# Crystals of space group R-3m that contain sulfur and their elastic constant C44, minimum optical phonon frequency and elastic constant C13

The elastic constant C44, minimum optical phonon frequency and elastic constant C13 of 7 crystals of space group R-3m that contain sulfur were computed with r2SCAN in the unnamed code. The table collects the results.

| crystal | C44 (GPa) | min. optical phonon at Γ (cm⁻¹) | C13 (GPa) |
|---|---|---|---|
| Sn2SeS3 | 26 | 59.67 | 20.46 |
| BaHgS2 | 0 | 59.23 | 24.65 |
| ZrSn3S8 | 23 | 25.61 | 19.32 |
| Ir3Sn2S2 | 62 | -37.24 | 74.99 |
| Hf2Ni3S2 | 69 | -58.08 | 115.95 |
| Mg3Sn2S2 | 3 | -66.78 | 28.34 |
| Ti2Ni3S2 | 73 | -98.20 | 103.39 |

Of all entries, Sn2SeS3 has the highest minimum optical phonon frequency (59.67 cm⁻¹). Ti2Ni3S2 has the lowest (-98.20 cm⁻¹). In general, a higher minimum optical phonon frequency goes with a lower elastic constant C13, with some exceptions. Compare Sn2SeS3 and ZrSn3S8. The minimum optical phonon frequency is 59.67 cm⁻¹ for Sn2SeS3 and 25.61 cm⁻¹ for ZrSn3S8. The elastic constant C13 of Sn2SeS3, 20.46 GPa, is nevertheless higher than that of ZrSn3S8, 19.32 GPa. The table lists imaginary frequencies as negative numbers. Where one appears, the structure is unstable as given.